# Crystals of two elements: density of states near the Fermi level and maximum atomic spin moment

The following table holds calculated density of states near the Fermi level and maximum atomic spin moment for 11 crystals of two elements. FLEUR was used with revPBE for all of them. Structure relaxation was done separately, with PBEsol.

```
crystal             DOS within 0.2 eV of the Fermi level (states/eV per atom)  max. spin moment of an atom (μB)
FeNi3 (Cu3Au type)                                                      0.723                             2.884
MnAu2 (I4/mmm)                                                          0.310                             3.890
DyAs (rock salt)                                                        7.481                             4.837
Fe4P (Pm-3m)                                                            1.041                             3.129
MnNi (CsCl type)                                                        0.750                             3.426
Fe3Co2 (I4/mmm)                                                         0.641                             2.770
CoCu (Pmmn)                                                             0.863                             1.575
FeCo (CsCl type)                                                        0.693                             2.797
Ni7Au (Fm-3m)                                                           1.640                             0.706
Fe2Ni5 (C2/m)                                                           1.042                             2.674
FeCo (P2_1/m)                                                           0.841                             2.589
```

In this table the maximum atomic spin moment and the density of states near the Fermi level show no clear relation. DyAs has the largest maximum atomic spin moment, with 4.837 μB. Ni7Au has the smallest, with 0.706 μB.